The table covers 11 sheets that contain tin. Its columns give the layer spacing, energy above the bulk and mean nearest-neighbour distance, computed with PET-OMat-S+D3(BJ) in UPET.

\begin{tabular}{lrrrr}
\hline
crystal & form & layer spacing (Å) & energy above the bulk (J/m²) & mean nearest-neighbour distance (Å) \\
\hline
PtSnS4 & 3 layers & 5.275 & 0.45 & 2.43 \\
SnO & 4 layers & 5.667 & 0.43 & 2.15 \\
GeSn3Se8 & 2 layers & 6.029 & 0.39 & 2.66 \\
SnSe2 & 2 layers & 6.056 & 0.39 & 2.73 \\
GeSn2Se5S & 2 layers & 6.042 & 0.38 & 2.60 \\
HfSn2Se5S & 2 layers & 6.075 & 0.37 & 2.66 \\
Sn2Se3S & 3 layers & 6.010 & 0.37 & 2.67 \\
ZrHfSn2S8 & 2 layers & 5.812 & 0.37 & 2.55 \\
GeSnSe2S2 & 3 layers & 5.928 & 0.37 & 2.53 \\
HfSn2S6 & 2 layers & 5.809 & 0.35 & 2.56 \\
Sn4TeS7 & 2 layers & 6.044 & 0.33 & 2.61 \\
\hline
\end{tabular}

The largest mean nearest-neighbour distance belongs to SnSe2, with 2.73 Å. The smallest mean nearest-neighbour distance belongs to SnO, with 2.15 Å. Compare the mean nearest-neighbour distance with the layer spacing. In most cases the crystal whose mean nearest-neighbour distance is larger also has the larger layer spacing. Compare Sn2Se3S and Sn4TeS7. Sn2Se3S has the larger mean nearest-neighbour distance, 2.67 Å against 2.61 Å. But its layer spacing, 6.010 Å, is smaller than the 6.044 Å of Sn4TeS7.